The table lists 10 point defects in crystals that contain zirconium with their defect formation energy and maximum shift of a host atom. All values come from PET-OMat-S calculations run in UPET.

| crystal | crystal structure | defect | defect formation energy (eV) | max. shift of a host atom (Å) |
|---|---|---|---|---|
| Zr3N4 | I-43d | Li interstitial, cell of 29 atoms | 0.5 | 0.2 |
| ZrCuSiP | P4/nmm | H interstitial, cell of 33 atoms | 0.7 | 0.1 |
| Zr2Ti3N5 | R-3m | H interstitial, cell of 41 atoms | 1.7 | 0.1 |
| ZrTiPb2O6 | P4mm | Ti interstitial, cell of 31 atoms | 1.9 | 1.6 |
| ZrRe2 | P6_3/mmc | Re vacancy (site 1 of 2), cell of 35 atoms | 2.9 | 0.1 |
| ZrTi2N3 | I4/mmm | Zr vacancy, cell of 29 atoms | 3.3 | 0.1 |
| Zr2CS | P6_3/mmc | S vacancy, cell of 31 atoms | 3.9 | 0.0 |
| Zr4Al2CN | P-3m1 | N vacancy, cell of 31 atoms | 4.2 | 0.1 |
| Ba2ZrHfO6 | Fm-3m | Hf interstitial, cell of 41 atoms | 7.6 | 0.6 |
| ZrTiO4 | Pnc2 | Ti vacancy, cell of 23 atoms | 15.1 | 0.6 |

Now compare the defect formation energy with the maximum shift of a host atom. In this table there is no clear relation between them. Look at the 3 crystals that contain oxygen. On average their defect formation energy is 8.2 eV. For the rest it is 2.5 eV. The Ti vacancy in ZrTiO4 has the highest defect formation energy here, 15.1 eV. The Li interstitial in Zr3N4 has the lowest, 0.5 eV.